**Crystals that contain platinum: densities of states near the Fermi level**

The following 8 crystals that contain platinum are listed with their densities of states near the Fermi level, as calculated in GPAW 26.7.0 with PBEsol. All crystal structures come from a prior relaxation with PBE. The mean atomic mass is not a calculated result. It follows from the formula.

\begin{tabular}{lrrr}
\hline
crystal & structure & DOS within 0.2 eV of the Fermi level (states/eV per atom) & mean atomic mass (u) \\
\hline
Fe2NiPt3 & P2/m & 0.97 & 125.94 \\
HfCoPt2Si4 & Pm & 0.37 & 92.49 \\
LaPt5 & P6/mmm & 0.72 & 185.72 \\
Pt2Si & I4/mmm & 0.25 & 139.41 \\
PtGe & wurtzite & 0.36 & 133.86 \\
GaInPt & half-Heusler & 0.41 & 126.54 \\
CoPtSiGe & Pmc2\_1 & 0.25 & 88.68 \\
ZrPtGe2 & Pmn2\_1 & 0.41 & 107.89 \\
\hline
\end{tabular}

Sorting by mean atomic mass gives no clear pattern in density of states near the Fermi level.